### Films with (0001) faces compared by ionisation energy, electron affinity and minimum direct gap

For 9 films with (0001) faces we calculated the ionisation energy, electron affinity and minimum direct gap with HSE06@PBE, running GPAW 26.7.0, and the results are summarised below. The crystal structures had been relaxed beforehand with r2SCAN.

```
crystal        crystal structure                              film  ionisation energy (eV)  electron affinity (eV)  minimum direct gap (eV)
SiSn(0001)                 P-6m2                  20.9 Å, H-capped                   4.551                     3.8                     0.74
Si3As3N(0001)             P6_3/m                             7.7 Å                   5.081                     4.0                     1.26
Si2Ge2F(0001)                  –  13 Å, H-capped, F at the surface                   7.495                     6.3                     1.27
SiGe(0001)                 P-6m2                  19.4 Å, H-capped                   4.552                     3.4                     1.29
In2O3(0001)                 R-3c                             9.8 Å                   7.474                     4.7                     2.80
C(0001)                 P6_3/mmc                   8.3 Å, H-capped                   3.892                     0.7                     3.23
La2O3(0001)                P-3m1                             6.0 Å                   6.684                     1.3                     5.46
MgSiO3(0001)                 R-3                            13.7 Å                   6.287                     0.9                     5.54
LuOF(0001)                  R-3m                             6.2 Å                   7.847                     1.8                     6.43
```

The electron affinity ranges from 0.7 eV for C(0001) to 6.3 eV for Si2Ge2F(0001). Crystals with a larger electron affinity tend to have a smaller minimum direct gap. One exception is LuOF(0001), whose electron affinity of 1.8 eV is larger than the 0.7 eV of C(0001), whilst its minimum direct gap, 6.43 eV, is larger than 3.23 eV.